## A survey of crystals of three elements: computed minimum direct gap and formation energy

For 13 crystals of three elements, the minimum direct gap and formation energy listed in the table are results of calculations carried out with CP2K 2026.2 at the PBE level.

| crystal | structure | minimum direct gap (eV) | formation energy (eV/atom) |
|---|---|---|---|
| BaCa3O4 | C2/m | 3.14 | -2.747 |
| SrPb2F6 | I4/mmm | 4.53 | -2.738 |
| VAlO4 | P6_3mc | 3.22 | -2.628 |
| K4Br3Cl | Pm-3m | 4.42 | -1.874 |
| Sr4Te3Se | Pm-3m | 2.05 | -1.828 |
| YAl4N5 | Immm | 1.86 | -1.135 |
| Mg3Te2S | I-4m2 | 1.87 | -0.973 |
| SnCO4 | C2/m | 1.18 | -0.878 |
| RbAgO | I4/mmm | 1.46 | -0.767 |
| Ga4As3P | R3m | 0.31 | -0.377 |
| In5AsP4 | Imm2 | 0.16 | -0.255 |
| BiSbTe3 | Cc | 0.46 | -0.060 |
| SiC2N4 | Cc | 1.74 | 0.229 |

In most of these crystals a higher formation energy is matched by a smaller minimum direct gap, although this holds as a tendency rather than a rule. One departure from the trend concerns SiC2N4 and Ga4As3P. Although the formation energy of SiC2N4 is higher, at 0.229 eV/atom compared with -0.377 eV/atom, its minimum direct gap is larger, 1.74 eV against 0.31 eV. The comparison of K4Br3Cl with BaCa3O4 also breaks the pattern: with -1.874 eV/atom against -2.747 eV/atom, K4Br3Cl has the higher formation energy of the two, while its minimum direct gap (4.42 eV) is larger than that of BaCa3O4 (3.14 eV). The formation energy spans the range from -2.747 eV/atom for BaCa3O4 to 0.229 eV/atom for SiC2N4.